# Volume per atom, density of states near the Fermi level and density of crystals that contain molybdenum

What follows are calculated volume per atom, density of states near the Fermi level and density for 17 crystals that contain molybdenum. I did the calculations in SIESTA at the WC level. The mean atomic mass is not something I calculated. It follows directly from the formula.

\begin{tabular}{lrrrr}
\hline
crystal & volume per atom (Å³) & DOS within 0.2 eV of the Fermi level (states/eV per atom) & mean atomic mass (u) & density (g/cm³) \\
\hline
TiVMoSi6 (P2) & 13.3 & 0.40 & 40.4 & 5.0 \\
MoO2 (P4\_2/mnm) & 10.9 & 0.33 & 42.6 & 6.5 \\
TiMoN (I4\_1md) & 11.9 & 0.77 & 52.6 & 7.3 \\
NbMoN2 (P-3m1) & 10.3 & 0.39 & 54.2 & 8.8 \\
MoN (NiAs type) & 9.9 & 0.47 & 55.0 & 9.2 \\
NiMoGe4 (R-3m) & 16.6 & 0.47 & 74.2 & 7.4 \\
NiMo (P2/m) & 13.0 & 0.86 & 77.3 & 9.9 \\
Mo6O (P-31m) & 14.3 & 0.90 & 84.5 & 9.8 \\
CoCuMo6 (Pm-3) & 14.3 & 1.26 & 87.3 & 10.1 \\
NbMo4 (Fmmm) & 15.9 & 0.53 & 95.3 & 10.0 \\
AgMo3 (Cmmm) & 15.8 & 0.67 & 98.9 & 10.4 \\
Ag3Mo5 (C2/m) & 16.0 & 0.86 & 100.4 & 10.4 \\
TaNbMo2 (P2/m) & 16.5 & 0.65 & 116.4 & 11.7 \\
NbWMo2 (P2/m) & 16.0 & 0.46 & 117.2 & 12.1 \\
HfMo2 (cubic Laves) & 17.7 & 0.53 & 123.5 & 11.6 \\
HfTiW2Mo2 (Imm2) & 17.4 & 0.49 & 131.0 & 12.5 \\
WMo (Cmm2) & 15.7 & 0.57 & 139.9 & 14.8 \\
\hline
\end{tabular}

Of all the crystals here, HfMo2 has the largest volume per atom, 17.7 Å³, and MoN the smallest volume per atom, 9.9 Å³. I see a general trend: a higher mean atomic mass usually comes with a larger volume per atom. Compare WMo with NiMoGe4. The mean atomic mass of WMo is 139.9 u, that of NiMoGe4 74.2 u, but the volume per atom of WMo, 15.7 Å³, is smaller than that of NiMoGe4, 16.6 Å³.